Each row is one of 9 films with (11-20) faces. The columns give mean nearest-neighbour distance and surface energy. Every value was calculated with PBEsol, using the unnamed code.

| crystal | crystal structure | film | mean nearest-neighbour distance (Å) | surface energy (J/m²) |
|---|---|---|---|---|
| WSiC2(11-20) | P3m1 | 6.2 Å | 1.88 | 2.32 |
| Ti2VCN2(11-20) | P3m1 | 5.9 Å | 1.96 | 3.07 |
| CaSnO3(11-20) | R-3 | 5.5 Å | 2.06 | 1.15 |
| CoCu(11-20) | WC type | 4.9 Å | 2.35 | 2.34 |
| CaCuP(11-20) | P6_3/mmc | 4.0 Å | 2.39 | 1.21 |
| SrPt2Si(11-20) | P6_222 | 4.1 Å | 2.43 | 1.31 |
| Al2Ga2InSb5(11-20) | R3m | 6.6 Å | 2.67 | 0.56 |
| CsCd4P3(11-20) | R-3m | 6.5 Å | 2.69 | 0.49 |
| BaSi2(11-20) | P6/mmm | 16.4 Å | 2.71 | 0.49 |

No crystal here exceeds BaSi2(11-20) in mean nearest-neighbour distance, at 2.71 Å. None falls below WSiC2(11-20), at 1.88 Å. The mean nearest-neighbour distance and the surface energy tend to move in opposite directions. Crystals with a larger mean nearest-neighbour distance mostly have a lower surface energy. SrPt2Si(11-20) goes against this trend. Its mean nearest-neighbour distance is larger than that of CaSnO3(11-20), 2.43 Å against 2.06 Å. Yet its surface energy is higher, 1.31 J/m² against 1.15 J/m².